The table below lists the density and volume per atom of 8 crystals of space group I4_1/amd, calculated with SevenNet-l3i5 in SevenNet 0.13.0. The mean atomic mass in the table is not a calculated result but follows directly from the chemical formula.

```
crystal	mean atomic mass (u)	density (g/cm³)	volume per atom (Å³)
LiGaO2	27.2	4.95	9.1
LiInO2	38.4	5.60	11.4
PdO2	46.1	6.11	12.5
HfO2	70.2	8.23	14.2
NbAl	59.9	5.84	17.0
LiInS2	46.5	3.99	19.4
HfS2	80.9	5.60	24.0
HfSe2	112.1	6.91	26.9
```

The largest volume per atom in the table belongs to HfSe2, at 26.9 Å³, and the smallest to LiGaO2, at 9.1 Å³. On the whole, the mean atomic mass tends to rise with the volume per atom.

Compare LiInS2 with HfO2: the former has the larger volume per atom, at 19.4 Å³ against 14.2 Å³, but its mean atomic mass of 46.5 u is lower than the 70.2 u of HfO2. The mean volume per atom is 11.8 Å³ among the 4 crystals that contain oxygen and 21.8 Å³ among the rest.